Computed density and mean nearest-neighbour distance across crystals of three elements

For 16 crystals of three elements, we calculated the density and mean nearest-neighbour distance with PW91 as implemented in VASP 6.6.1.

<table>
<tr><th>crystal</th><th>structure</th><th>density (g/cm³)</th><th>mean nearest-neighbour distance (Å)</th></tr>
<tr><td>InAg2Sn</td><td>Cmmm</td><td>8.522</td><td>3.123</td></tr>
<tr><td>GaAlAs2</td><td>P-4m2</td><td>4.333</td><td>2.482</td></tr>
<tr><td>ZrSiSe4</td><td>Cmmm</td><td>4.999</td><td>2.532</td></tr>
<tr><td>In2AsN</td><td>Pmn2_1</td><td>6.068</td><td>2.313</td></tr>
<tr><td>YTaO4</td><td>P-4m2</td><td>7.923</td><td>2.107</td></tr>
<tr><td>V2InC</td><td>P6_3/mmc</td><td>7.037</td><td>2.262</td></tr>
<tr><td>ZnGeN2</td><td>R3m</td><td>5.705</td><td>1.904</td></tr>
<tr><td>Zr3HfO8</td><td>P-4m2</td><td>7.016</td><td>2.078</td></tr>
<tr><td>BaTiO3</td><td>P4mm</td><td>5.835</td><td>2.095</td></tr>
<tr><td>Li2VF6</td><td>P-31m</td><td>3.168</td><td>1.914</td></tr>
<tr><td>NiPdSi2</td><td>P2_1/m</td><td>6.674</td><td>2.353</td></tr>
<tr><td>W2MoSi6</td><td>C222</td><td>8.537</td><td>2.576</td></tr>
<tr><td>CsMn2P2</td><td>I4/mmm</td><td>4.701</td><td>2.547</td></tr>
<tr><td>ZnGeN2</td><td>P3m1</td><td>5.754</td><td>1.894</td></tr>
<tr><td>SiGe6Sn5</td><td>P31m</td><td>5.123</td><td>2.581</td></tr>
<tr><td>Si3Ge4Pb</td><td>P-4m2</td><td>4.910</td><td>2.488</td></tr>
</table>

The mean nearest-neighbour distance does not follow the density in any clear way here.